Table of mean nearest-neighbour distance and density for crystals of space group I-4m2

We calculated the mean nearest-neighbour distance and density of 11 crystals of space group I-4m2 with PET-OMat-S, using UPET. The results are listed below. The mean atomic mass was obtained from the formula and is not an output of the runs.

```json
[
  {"crystal": "MnFePt2", "mean nearest-neighbour distance (Å)": 2.68, "mean atomic mass (u)": 125.2, "density (g/cm³)": 14.39},
  {"crystal": "CeCuAgGe2", "mean nearest-neighbour distance (Å)": 2.66, "mean atomic mass (u)": 91.4, "density (g/cm³)": 7.90},
  {"crystal": "PbBiSbTe4", "mean nearest-neighbour distance (Å)": 3.09, "mean atomic mass (u)": 149.8, "density (g/cm³)": 6.82},
  {"crystal": "La3Ti2N3O4", "mean nearest-neighbour distance (Å)": 2.16, "mean atomic mass (u)": 51.5, "density (g/cm³)": 6.34},
  {"crystal": "ZrMnC", "mean nearest-neighbour distance (Å)": 2.09, "mean atomic mass (u)": 52.7, "density (g/cm³)": 6.29},
  {"crystal": "ZrHfSiGeO8", "mean nearest-neighbour distance (Å)": 1.77, "mean atomic mass (u)": 41.5, "density (g/cm³)": 5.99},
  {"crystal": "Ga3AsN2", "mean nearest-neighbour distance (Å)": 2.09, "mean atomic mass (u)": 52.0, "density (g/cm³)": 5.70},
  {"crystal": "Al2In3Sb5", "mean nearest-neighbour distance (Å)": 2.79, "mean atomic mass (u)": 100.7, "density (g/cm³)": 4.94},
  {"crystal": "LaEuP2O8", "mean nearest-neighbour distance (Å)": 1.71, "mean atomic mass (u)": 40.1, "density (g/cm³)": 4.85},
  {"crystal": "Al2InN3", "mean nearest-neighbour distance (Å)": 1.96, "mean atomic mass (u)": 35.1, "density (g/cm³)": 4.76},
  {"crystal": "VAlO4", "mean nearest-neighbour distance (Å)": 1.89, "mean atomic mass (u)": 23.7, "density (g/cm³)": 3.72}
]
```

The density ranges from 3.72 g/cm³ for VAlO4 to 14.39 g/cm³ for MnFePt2. The density and the mean atomic mass tend to rise together: a higher density usually comes with a higher mean atomic mass. The tendency does not hold for La3Ti2N3O4 and Al2In3Sb5. Although La3Ti2N3O4 has a higher density (6.34 g/cm³ against 4.94 g/cm³), its mean atomic mass of 51.5 u is lower than the 100.7 u of Al2In3Sb5. The lower density of Al2In3Sb5 compared with La3Ti2N3O4 comes from its larger volume per atom, 33.9 Å³ against 13.5 Å³. This outweighs the heavier atoms of Al2In3Sb5. Al2In3Sb5 and LaEuP2O8 share almost the same density (4.94 g/cm³ and 4.85 g/cm³). The mean atomic mass still differs clearly, 100.7 u for Al2In3Sb5 against 40.1 u for LaEuP2O8. Averaged over the 3 crystals that contain aluminium, the density is 4.47 g/cm³. For the rest it is 7.29 g/cm³.